### Young's modulus, longitudinal speed of sound and elastic constant C44 in crystals of space group P3m1

The table lists the Young's modulus, longitudinal speed of sound and elastic constant C44 of 12 crystals of space group P3m1, calculated with MACE-MPA-0 in MACE.

```
crystal	Young's modulus (GPa)	longitudinal speed of sound (km/s)	C44 (GPa)
Al2Ga3InSb6	60.86	4.00	20.35
In3SbP2	54.18	4.04	17.66
TiMnSbAs	116.54	4.47	83.78
AlGa5SbAs5	77.00	4.56	24.78
Ga3SbP2	82.80	4.83	31.09
HfVC	166.87	4.86	41.65
Zn2CdCuO4	66.78	4.99	17.25
TaNbN	167.90	5.41	33.88
NiCuRu2	261.30	5.73	84.26
CoNiPtSi6	107.13	5.85	35.72
TiWC	291.57	6.14	85.83
TaNbVC3	473.58	7.78	220.79
```

For the majority of entries, a higher Young's modulus is accompanied by a higher elastic constant C44. TaNbN and TiMnSbAs run counter to this trend. The Young's modulus is 167.90 GPa for TaNbN and 116.54 GPa for TiMnSbAs, whereas the elastic constant C44 is 33.88 GPa and 83.78 GPa, so that the elastic constant C44 of TaNbN is lower despite its higher Young's modulus. With 220.79 GPa, TaNbVC3 shows the highest elastic constant C44 of the crystals listed, whereas Zn2CdCuO4 shows the lowest elastic constant C44, 17.25 GPa.